Computed Poisson's ratio, shear modulus and elastic constant C11 across crystals of space group Fm-3m

Using MACE with MACE-MPA-0, the Poisson's ratio, shear modulus and elastic constant C11 were calculated for 14 crystals of space group Fm-3m, and the table below gives the values. The mean atomic mass in the table is not a result of the calculations but follows from the formula.

\begin{tabular}{lrrrr}
\hline
crystal & Poisson's ratio & mean atomic mass (u) & shear modulus (GPa) & C11 (GPa) \\
\hline
Cs2TaNbO6 & 0.2362 & 63.6 & 106.42 & 310 \\
Ba2TaAlO6 & 0.2558 & 57.9 & 93.41 & 241 \\
BaGe2PbO6 & 0.2609 & 58.6 & 90.48 & 226 \\
Ba2LuNbO6 & 0.2620 & 63.9 & 81.25 & 270 \\
Ba2AlSbO6 & 0.2620 & 51.9 & 81.35 & 200 \\
SrCaHf2O6 & 0.2628 & 58.1 & 94.28 & 342 \\
Li6MnCl8 & 0.2645 & 25.3 & 19.13 & 54 \\
Sr2ZnTeO6 & 0.2827 & 46.4 & 61.01 & 182 \\
Ba2AlOsO6 & 0.2934 & 58.8 & 74.22 & 220 \\
Ni7Cu & 0.3057 & 59.3 & 89.13 & 268 \\
Li3Zn & 0.3165 & 21.5 & 7.87 & 20 \\
Ba2RuBiO6 & 0.3296 & 68.1 & 47.66 & 222 \\
Ba2SbPO6 & 0.3335 & 52.3 & 48.42 & 174 \\
FeRuPb2O6 & 0.3487 & 66.7 & 55.54 & 241 \\
\hline
\end{tabular}

FeRuPb2O6 has the highest Poisson's ratio in the table, 0.3487, and Cs2TaNbO6 the lowest Poisson's ratio, 0.2362. In most cases, a crystal with a higher shear modulus has a lower Poisson's ratio. Against this trend, Ni7Cu has a higher shear modulus than Li6MnCl8 (89.13 GPa and 19.13 GPa), but a Poisson's ratio that is higher, 0.3057 as opposed to 0.2645. Likewise, FeRuPb2O6 has a higher shear modulus than Li3Zn (55.54 GPa versus 7.87 GPa), while its Poisson's ratio is higher, with 0.3487 for FeRuPb2O6 against 0.3165 for Li3Zn.